### Calculated density, band gap and lattice parameter a, crystals with the zinc-blende structure

The density, band gap and lattice parameter a given here for 9 crystals with the zinc-blende structure came from r2SCAN+rVV10 calculations run in VASP. Unlike the other columns, the mean atomic mass came directly from the formula of each crystal.

```
crystal,density (g/cm³),band gap (eV),mean atomic mass (u),a (Å)
HgSe,7.938,0.00,140,6.16
CdSe,5.561,1.00,96,6.11
CuI,5.894,1.67,95,5.99
MgTe,3.780,3.09,76,6.44
InP,4.752,1.07,73,5.88
BeSe,4.263,3.06,44,5.16
BAs,5.215,1.34,43,4.78
ScN,3.381,2.78,29,4.87
BP,2.992,1.40,21,4.53
```

HgSe came out with the highest density (7.938 g/cm³), while BP had the lowest (2.992 g/cm³). A higher density tended to go with a higher mean atomic mass in this table. Not every pair followed it. BAs had a higher density than MgTe (5.215 g/cm³ against 3.780 g/cm³), but a mean atomic mass of 43 u, which was lower than the 76 u of MgTe. Although the atoms of MgTe are heavier than those of BAs, MgTe has the lower density. This is because its volume per atom, 33.369 Å³, exceeds that of BAs, 13.649 Å³, by enough to outweigh the greater mass. The 3 crystals that contain selenium averaged 5.921 g/cm³ in density, while all other crystals averaged 4.336 g/cm³.